# Calculated maximum shift of a host atom and maximum gap near the Fermi level of point defects in crystals that contain arsenic

8 point defects in crystals that contain arsenic are listed below with their maximum shift of a host atom and maximum gap near the Fermi level. All values were calculated with PBE in GPAW.

| crystal | crystal structure | defect | max. shift of a host atom (Å) | max. gap near the Fermi level (eV) |
|---|---|---|---|---|
| Al2GaAs2P | P3m1 | Al-on-Ga antisite, cell of 24 atoms | 0.01 | 1.343 |
| Al3As2P | Imm2 | Li interstitial, cell of 31 atoms | 0.07 | 1.417 |
| Al4As3P | Amm2 | Cu interstitial, cell of 33 atoms | 0.08 | 1.203 |
| GaAlAs2 | C222 | Cu interstitial, cell of 25 atoms | 0.11 | 0.417 |
| B6As | R-3m | As vacancy, cell of 27 atoms | 0.23 | 0.774 |
| Be2SiGeAs4 | I-4 | Ge-on-Be antisite (site 2 of 2), cell of 32 atoms | 0.23 | 0.463 |
| AlAs | wurtzite | As vacancy, cell of 47 atoms | 0.32 | 0.940 |
| GaAs | I-4m2 | As interstitial, −2% biaxial strain in the (001) plane, cell of 33 atoms | 0.91 | 0.451 |

The Li interstitial in Al3As2P has the largest maximum gap near the Fermi level in the table (1.417 eV), and the Cu interstitial in GaAlAs2 has the smallest maximum gap near the Fermi level (0.417 eV). In most cases, the maximum gap near the Fermi level is smaller where the maximum shift of a host atom is larger. The As vacancy in AlAs has a larger maximum shift of a host atom than the Cu interstitial in GaAlAs2 (0.32 Å against 0.11 Å). Its maximum gap near the Fermi level is nevertheless larger: 0.940 eV against 0.417 eV.